**Table of formation energy and minimum direct gap: crystals with the cubic perovskite structure**

The table lists formation energy and minimum direct gap for 9 crystals with the cubic perovskite structure, calculated with PBEsol in CP2K.

| crystal | formation energy (eV/atom) | minimum direct gap (eV) |
|---|---|---|
| KSnI3 | −1.06 | 0.177 |
| LiSrH3 | −0.58 | 2.669 |
| CaTiO3 | −3.21 | 2.312 |
| KMgF3 | −3.25 | 7.194 |
| HfPbO3 | −2.66 | 2.371 |
| MgTiO3 | −2.62 | 2.165 |
| KGeI3 | −0.98 | 0.291 |
| BaLiH3 | −0.58 | 2.412 |
| PbZrO3 | −2.49 | 2.316 |

No clear link between formation energy and minimum direct gap appears here.